Calculated electron affinity, ionisation energy and minimum direct gap of sheets that contain hafnium

Each of the 6 sheets that contain hafnium below appears with its electron affinity, ionisation energy and minimum direct gap. The values come from calculations with LDA in VASP 6.6.1. The crystal structures rest on a relaxation with r2SCAN+D3(BJ), carried out before the present calculations.

| crystal | form | electron affinity (eV) | ionisation energy (eV) | minimum direct gap (eV) |
|---|---|---|---|---|
| ZrHf2TiS8 | 3 layers | 5.86 | 6.391 | 0.53 |
| ZrHf3Se3S5 | 2 layers | 5.52 | 6.072 | 0.65 |
| HfSn3S8 | 2 layers | 6.11 | 6.891 | 0.87 |
| Hf3TiS8 | single layer | 5.73 | 6.388 | 0.66 |
| Zr2Hf3S10 | single layer | 5.48 | 6.557 | 1.09 |
| HfTiS4 | 2 layers | 5.93 | 6.224 | 0.29 |

Of all entries, Zr2Hf3S10 shows the largest minimum direct gap (1.09 eV), while HfTiS4 shows the smallest (0.29 eV). The table shows a tendency for the ionisation energy to increase along with the minimum direct gap. Compare ZrHf3Se3S5 with ZrHf2TiS8: the minimum direct gap of ZrHf3Se3S5, 0.65 eV, exceeds that of ZrHf2TiS8, 0.53 eV, yet the ionisation energy of ZrHf3Se3S5, 6.072 eV, is lower than the 6.391 eV of ZrHf2TiS8. Of the crystals in the table, 3 contain titanium. Their mean minimum direct gap is 0.49 eV, against 0.87 eV for the remainder.